Computed density of states near the Fermi level, substitution energy and distance to the site's neighbours of point defects in crystals that contain rhenium

We calculated the density of states near the Fermi level, substitution energy and distance to the site's neighbours of 10 point defects in crystals that contain rhenium with PBEsol. The calculations were run in VASP, and the results are collected in the table below.

```
crystal     crystal structure                                                               defect  DOS within 0.4 eV of the Fermi level (states/eV per atom)  substitution energy (eV)  mean distance to neighbours (Å)
Re3N                     Amm2  Nb-doped, +3% biaxial strain in the (11-20) plane, cell of 32 atoms                                                      0.489                     −0.01                             2.83
Re                        hcp                                           Zn-doped, cell of 36 atoms                                                      0.837                      0.93                             2.75
Ti2ReB2                P4/mbm                                            W-doped, cell of 30 atoms                                                      0.309                      0.91                             2.59
Be4GaRe                 F-43m                                           Ge-doped, cell of 48 atoms                                                      0.444                      0.03                             2.59
AlRe3                    Cmcm                                            C-doped, cell of 24 atoms                                                      0.663                      2.83                             2.53
Re3MoTe4S4                R3m                                           Cl-doped, cell of 24 atoms                                                      0.205                      1.35                             2.39
Re2N                 P6_3/mmc                                            F-doped, cell of 24 atoms                                                      0.389                      1.33                             2.32
Re2C                 P6_3/mmc                                            S-doped, cell of 24 atoms                                                      0.276                      1.17                             2.26
ReW2O9                   Cmmm                                           Nb-doped, cell of 24 atoms                                                      0.082                     −1.22                             1.97
ReB2                 P6_3/mmc                                            C-doped, cell of 24 atoms                                                      0.185                      1.46                             1.78
```

As a rule, crystals with a higher density of states near the Fermi level also have a larger distance to the site's neighbours, though the tendency is not strict. Compare C-doped AlRe3 with W-doped Ti2ReB2: the density of states near the Fermi level of C-doped AlRe3 is higher (0.663 states/eV per atom against 0.309 states/eV per atom), while its distance to the site's neighbours is smaller (2.53 Å against 2.59 Å). This runs against the tendency. Among these crystals the distance to the site's neighbours is largest for Nb-doped Re3N and smallest for C-doped ReB2, with values of 2.83 Å and 1.78 Å. All defects considered here carry no charge. Their energies refer to atoms exchanged with the pure elements.